### Point defects in crystals that contain magnesium: gap between filled and empty levels and maximum shift of a host atom

The table lists gap between filled and empty levels and maximum shift of a host atom for 9 point defects in crystals that contain magnesium, calculated with PBEsol in the unnamed plane-wave code.

| crystal | crystal structure | defect | gap between filled and empty levels (eV) | max. shift of a host atom (Å) |
|---|---|---|---|---|
| Mg7ZnO8 | Cmmm | Zn-on-Mg antisite (site 4 of 4), cell of 64 atoms | 3.509 | 0.025 |
| Mg2SeS | P-4m2 | S interstitial, cell of 33 atoms | 2.373 | 1.077 |
| Mg2ZnCdO4 | Pmm2 | O vacancy (site 2 of 4), cell of 31 atoms | 1.900 | 0.335 |
| MgZn4Se4S | R3m | Se vacancy (site 1 of 4), cell of 29 atoms | 1.304 | 0.374 |
| MgCd5S6 | P3m1 | Cd-on-Mg antisite, cell of 48 atoms | 1.261 | 0.079 |
| MgGa2GeN4 | I-4 | Mg vacancy, cell of 31 atoms | 0.168 | 0.159 |
| Mg3BiSb | P3m1 | Bi interstitial, −0.8% biaxial strain in the (0001) plane, cell of 46 atoms | 0.000 | 0.151 |
| MgZnCd2Te3Se | P1 | H interstitial, cell of 33 atoms | 0.000 | 0.314 |
| Mg6NiO8 | Fm-3m | O vacancy (6-fold site), cell of 59 atoms | 0.000 | 0.146 |

The maximum shift of a host atom does not follow the gap between filled and empty levels in any clear way here.